## Table of surface energy, density of states near the Fermi level and work function for films that contain gallium

Calculated surface energy, density of states near the Fermi level and work function (method PBE, code CP2K) are tabulated for 14 films that contain gallium.

```
crystal          crystal structure    film  surface energy (J/m²)  DOS within 0.2 eV of the Fermi level (states/eV per atom)  work function (eV)
NaLaGa8(010)                  C2/m   4.4 Å                   0.66                                                       0.57               3.983
ScGa(110)                CsCl type  14.2 Å                   1.13                                                       0.69               3.804
SrZrGaSb(010)                 Amm2   6.3 Å                   0.93                                                       1.17               3.273
Hf2Ga(101)                  I4/mcm   6.2 Å                   1.85                                                       0.79               3.747
ZnGa8Pt(010)                  C222   5.8 Å                   0.58                                                       0.38               3.962
Ti2GaAs3(11-20)              P-6m2   7.2 Å                   0.73                                                       0.47               4.782
GaCo(110)                CsCl type   8.1 Å                   1.45                                                       0.80               4.753
GaPt(001)                    P2_13   5.0 Å                   0.99                                                       0.46               4.865
BaZn2Ga2(100)               P4/nmm   9.0 Å                   0.71                                                       0.67               3.388
Sc2Ta2GaAs(110)               F222   4.5 Å                   1.54                                                       0.87               3.839
La3Ga(111)              Cu3Au type   5.7 Å                   0.68                                                       1.21               3.009
TaGa3(100)                  I4/mmm   7.7 Å                   1.40                                                       0.48               4.420
Ga4Ni3(001)                   C2/m   9.3 Å                   1.08                                                       0.55               4.432
Ga3Ni2(0001)                 P-3m1   4.9 Å                   1.25                                                       0.58               4.682
```

Crystals with a larger work function tend to have a lower density of states near the Fermi level. GaCo(110) has a larger work function than ZnGa8Pt(010), 4.753 eV against 3.962 eV, but a higher density of states near the Fermi level, 0.80 states/eV per atom against 0.38 states/eV per atom. This runs against the trend.

Likewise, Sc2Ta2GaAs(110) has a larger work function than BaZn2Ga2(100) (3.839 eV vs. 3.388 eV) but the higher density of states near the Fermi level of the two (0.87 states/eV per atom vs. 0.67 states/eV per atom). In the table, ZnGa8Pt(010) has the lowest density of states near the Fermi level, 0.38 states/eV per atom, and La3Ga(111) the highest, 1.21 states/eV per atom.